The change in volume per atom and distance to the site's neighbours of 8 bismuth-doped crystals were computed in UPET at the PET-OMat-S level and are listed here.

```
crystal    crystal structure                                                               defect  change in volume (%)  mean distance to neighbours (Å)
Pb6Te5Se               P-3m1                                           Bi-doped, cell of 36 atoms                  0.26                            3.123
SrSnS3                  Pnma                                           Bi-doped, cell of 40 atoms                  1.01                            2.777
CaPd2Ge2              I4/mmm  Bi-doped, −1.5% biaxial strain in the (001) plane, cell of 25 atoms                  2.37                            2.774
GeS                      R3m   Bi-doped, −3% biaxial strain in the (0001) plane, cell of 32 atoms                  1.72                            2.745
SiGe                      Cm                                           Bi-doped, cell of 36 atoms                  2.08                            2.690
Al3Ga4As7                R3m                                           Bi-doped, cell of 42 atoms                  1.65                            2.690
Mg2SiSnN4                I-4                                           Bi-doped, cell of 32 atoms                  3.54                            2.380
MgZnO2                  R-3m                                           Bi-doped, cell of 32 atoms                  6.23                            2.364
```

- As the distance to the site's neighbours increases, the change in volume per atom mostly decreases.
- Bi-doped CaPd2Ge2 and Bi-doped Al3Ga4As7 run against this tendency: Bi-doped CaPd2Ge2 has the larger distance to the site's neighbours (2.774 Å against 2.690 Å), yet its change in volume per atom is larger, 2.37 % against 1.65 %.
- Bi-doped Mg2SiSnN4 and Bi-doped MgZnO2 have nearly the same distance to the site's neighbours, 2.380 Å and 2.364 Å, but clearly different changes in volume per atom: 3.54 % and 6.23 %.